### Crystals that contain oxygen, calculated volume per atom, Debye temperature, shear modulus and band gap

This table covers 9 crystals that contain oxygen. Listed are volume per atom, Debye temperature, shear modulus and band gap, calculated at the PBEsol level with GPAW.

```
crystal                    volume per atom (Å³)  elastic Debye temperature (K)  shear modulus (GPa)  band gap (eV)
Ba6GeSnO2 (Fm-3m)                          31.1                         234.27                 27.9            0.0
CaAlBiO (P6_3mc)                           22.2                         272.63                 29.3            0.7
SrO (P6_3/mmc)                             20.0                         300.32                 25.5            2.6
SnPbSb2Cl2O4 (Amm2)                        18.0                         259.41                 27.2            1.6
HfGeN2O (Cc)                               17.2                         299.11                 30.4            3.3
Sr2ZrHfO6 (P4/mmm)                         14.0                         540.51                 99.6            3.4
BaTiO3 (cubic perovskite)                  12.6                         618.60                116.9            1.8
LuScAl2O6 (P-3m1)                          10.8                         623.59                 97.8            3.8
Si2GeO6 (Cm)                                8.8                         828.36                125.7            4.0
```

- Values of volume per atom range from 8.8 Å³ for Si2GeO6 to 31.1 Å³ for Ba6GeSnO2.
- Debye temperature generally runs against volume per atom: crystals whose volume per atom is larger mostly have a lower Debye temperature.
- CaAlBiO and SnPbSb2Cl2O4 do not fit this pattern. Volume per atom is larger for CaAlBiO (22.2 Å³ against 18.0 Å³), while its Debye temperature is higher (272.63 K against 259.41 K).

Band gaps calculated with PBEsol are usually smaller than measured ones.